The Young's modulus, bulk modulus, lattice parameter a and linear thermal expansion coefficient at 300 K given here for 15 crystals with the Heusler structure are results of PET-OMAD-S calculations run in UPET.

```
crystal,Young's modulus (GPa),bulk modulus (GPa),a (Å),linear thermal expansion at 300 K (×10⁻⁶/K)
TaNbMo2,148.98,207.80,6.390,6.78
AlGaRu2,243.11,206.91,5.962,9.51
TiNbMo2,99.20,179.57,6.323,7.55
TiAlNi2,172.27,163.89,5.828,12.73
HfAlNi2,129.49,158.78,6.025,11.73
ZrAlNi2,102.47,151.50,6.054,13.46
ZrInNi2,145.65,143.87,6.231,13.55
Al2NiCu,125.19,140.35,5.806,16.99
HfInAu2,74.51,137.55,6.690,13.65
HfAlCu2,115.32,133.39,6.138,12.48
ScInPd2,102.97,125.39,6.482,14.96
LiIn2Ru,113.66,104.00,6.428,12.94
ScInCu2,120.59,101.21,6.316,16.66
LiAlCu2,103.76,90.69,5.815,19.13
YScCu2,78.65,80.55,6.647,13.66
```

As a tendency, the linear thermal expansion coefficient at 300 K and the bulk modulus move in opposite directions. Al2NiCu and LiIn2Ru are one exception to this tendency: Al2NiCu has the larger linear thermal expansion coefficient at 300 K (16.99 ×10⁻⁶/K against 12.94 ×10⁻⁶/K), yet its bulk modulus is higher (140.35 GPa against 104.00 GPa).